Calculated mean nearest-neighbour distance, effective electron mass and electronic permittivity of crystals of four elements

This section reports the mean nearest-neighbour distance, effective electron mass and electronic permittivity of 9 crystals of four elements. The values were calculated with the unnamed code, using PBEsol.

| crystal | structure | mean nearest-neighbour distance (Å) | electron mass (mₑ) | electronic relative permittivity |
|---|---|---|---|---|
| Ba3TaNbO8 | R3m | 2.023 | 0.4 | 3.833 |
| WMoSn2O10 | Pm | 1.845 | 1.6 | 3.929 |
| Ba2CaTeO6 | Fm-3m | 2.172 | 0.5 | 4.035 |
| GaInC3N6 | R3c | 1.389 | 0.9 | 4.386 |
| ZrSi3Ge2N8 | Pm | 1.780 | 0.6 | 5.332 |
| GeSn3Se2S6 | P1 | 2.358 | 0.3 | 6.422 |
| Bi4IBr3O4 | Pm | 2.486 | 0.6 | 7.118 |
| KNaAl2Te4 | I422 | 2.841 | 0.3 | 7.269 |
| Al4GaAsP4 | R3m | 2.373 | 0.3 | 8.998 |

The mean nearest-neighbour distances roughly follow the electronic permittivities, with the larger mean nearest-neighbour distances found mostly among the crystals of higher electronic permittivity. A counterexample is GaInC3N6, whose electronic permittivity (4.386) is higher than that of Ba3TaNbO8 (3.833) but whose mean nearest-neighbour distance (1.389 Å) is smaller than the value for Ba3TaNbO8 (2.023 Å). Averaged over the 4 crystals that contain oxygen, the electronic permittivity is 4.729. For the remaining crystals the mean is 6.481. The lowest electronic permittivity was calculated for Ba3TaNbO8, 3.833, whereas Al4GaAsP4 reaches the highest electronic permittivity in the set, 8.998.